For 8 crystals that contain arsenic, the volume per atom and formation energy were calculated with PET-OMat-S. The calculations were performed with UPET, and the results are collected in the table.

| crystal | volume per atom (Å³) | formation energy (eV/atom) |
|---|---|---|
| Cs5Cd2As3 (I4/mmm) | 38.1 | -0.156 |
| Ga2BiAs (P3m1) | 28.7 | -0.076 |
| Ga2In2SbAs3 (Pm) | 28.2 | -0.220 |
| In4BAs2P3 (R3m) | 24.7 | 0.053 |
| Ga5SbAs3P (R3m) | 24.4 | -0.278 |
| Ga2InAsP2 (Imm2) | 23.5 | -0.318 |
| Al3BAs4 (P-43m) | 21.0 | -0.241 |
| ScTaGa2As2 (F222) | 17.3 | -0.378 |

Where the volume per atom is larger, the formation energy is mostly higher too. An exception to this trend is Cs5Cd2As3: its volume per atom is larger than that of In4BAs2P3 (38.1 Å³ vs 24.7 Å³), yet its formation energy is lower (-0.156 eV/atom vs 0.053 eV/atom). The largest volume per atom in the table is found for Cs5Cd2As3, at 38.1 Å³, and the smallest for ScTaGa2As2, at 17.3 Å³.

From calculations of this kind it is not apparent whether all of these crystals can be made. Some of them exist only on paper.